# Computed Fermi velocity and density of states near the Fermi level for crystals with the fcc structure

Listed here are the Fermi velocity and density of states near the Fermi level of 13 crystals with the fcc structure. Each value was computed with PBEsol in FLEUR. The structures were relaxed with r2SCAN before these calculations.

\begin{tabular}{lrr}
\hline
crystal & mean Fermi velocity (×10⁵ m/s) & DOS within 0.2 eV of the Fermi level (states/eV per atom) \\
\hline
Sc & 2.6 & 2.0 \\
La & 3.9 & 2.0 \\
Pt & 4.2 & 1.8 \\
Y & 3.3 & 1.7 \\
Nb & 4.9 & 1.5 \\
W & 4.8 & 1.3 \\
Ta & 5.6 & 1.2 \\
Ir & 7.8 & 0.9 \\
Sn & 14.5 & 0.5 \\
Ga & 16.1 & 0.4 \\
Cu & 10.8 & 0.3 \\
Au & 13.2 & 0.3 \\
Ag & 14.0 & 0.3 \\
\hline
\end{tabular}

A higher density of states near the Fermi level goes with a lower Fermi velocity in most cases here. One exception is Sn against Cu. Sn has the higher density of states near the Fermi level (0.5 states/eV per atom against 0.3 states/eV per atom), but its Fermi velocity is higher: 14.5 ×10⁵ m/s against 10.8 ×10⁵ m/s. The Fermi velocity is highest for Ga (16.1 ×10⁵ m/s) and lowest for Sc (2.6 ×10⁵ m/s).